### Calculated values of outward shift of the neighbours, defect formation energy and maximum shift of a host atom for point defects in crystals that contain copper

Calculations with PET-OMAD-S in UPET supply the outward shift of the neighbours, defect formation energy and maximum shift of a host atom of 10 point defects in crystals that contain copper, and the table collects the results.

```
crystal,crystal structure,defect,mean outward shift of neighbours (Å),defect formation energy (eV),max. shift of a host atom (Å)
CuPt,R-3m,"Pt-on-Cu antisite, cell of 32 atoms",0.0,0.0,0.055
LiCu2P2,I4/mmm,"Cu-on-Li antisite, cell of 25 atoms",0.0,1.9,0.313
Al5CuWMo,P4/mmm,"Cu-on-W antisite, cell of 32 atoms",0.0,0.2,0.083
LaGa3Cu,I4mm,"Ga-on-Cu antisite, cell of 25 atoms",0.1,0.1,0.122
Cu2HgSiTe4,I-42m,"Cu-on-Hg antisite, cell of 32 atoms",-0.2,0.3,0.216
Al6Cu2Ru,P-3m1,"Cu vacancy, cell of 35 atoms",-0.1,0.8,0.725
LaCu2Ge2,I4/mmm,"La-on-Cu antisite, cell of 25 atoms",0.3,1.6,0.333
CaCu5,P6/mmm,"Ca vacancy, cell of 35 atoms",-0.1,2.6,0.230
Mg3CdCu8,P-4m2,"Cu-on-Mg antisite (next to 12 Cu and 4 Mg), cell of 24 atoms",0.0,0.8,0.118
Be4AlCu,Imm2,"Be vacancy (12-fold site), −4.5% biaxial strain in the (110) plane, cell of 35 atoms",0.0,0.3,0.070
```

The Cu vacancy in Al6Cu2Ru stands out with a maximum shift of a host atom of 0.725 Å, the largest in the table, while the maximum shift of a host atom of the Pt-on-Cu antisite in CuPt, at 0.055 Å, is the smallest. The table suggests that the maximum shift of a host atom follows the defect formation energy in the same direction, so that a higher defect formation energy generally goes along with a larger maximum shift of a host atom. A counterexample is provided by the Ca vacancy in CaCu5, whose defect formation energy of 2.6 eV is higher than the 0.8 eV of the Cu vacancy in Al6Cu2Ru, while its maximum shift of a host atom (0.230 Å) is nevertheless smaller than the 0.725 Å of the Cu vacancy in Al6Cu2Ru.

The defects considered here are neutral, and their energies refer to atoms exchanged with the pure elements.